Each of the 11 crystals of space group Immm that contain nitrogen in the table was calculated with PBE in VASP, and the columns give the resulting effective hole mass, formation energy, density and volume per atom.

```
crystal	hole mass (mₑ)	formation energy (eV/atom)	density (g/cm³)	volume per atom (Å³)
YGa4N5	0.292	-0.252	6.67	10.904
La3Si2N3O4	0.950	-2.195	6.65	12.053
YSc2Al2N5	0.397	-1.369	4.49	11.204
Sc6InN7	0.402	-1.577	4.87	11.755
Sc3In2N5	0.461	-0.990	5.94	12.146
Sc2AlN3	0.391	-1.580	4.15	10.605
Sc2GaN3	0.430	-1.223	5.06	11.028
YAl2N3	0.404	-1.139	4.74	10.792
La3Sn2N3O4	2.062	-1.661	7.06	14.901
Sc2BiN3	0.213	-0.883	7.03	13.417
La3Ge2N3O4	1.326	-1.772	7.12	12.990
```

The formation energy ranges from −2.195 eV/atom for La3Si2N3O4 to −0.252 eV/atom for YGa4N5. Crystals with a higher formation energy mostly have a smaller effective hole mass, though not without exception. Compare Sc3In2N5 and Sc2AlN3: the formation energy is −0.990 eV/atom for Sc3In2N5 and −1.580 eV/atom for Sc2AlN3, yet the effective hole mass of Sc3In2N5, 0.461 mₑ, is larger than that of Sc2AlN3, 0.391 mₑ.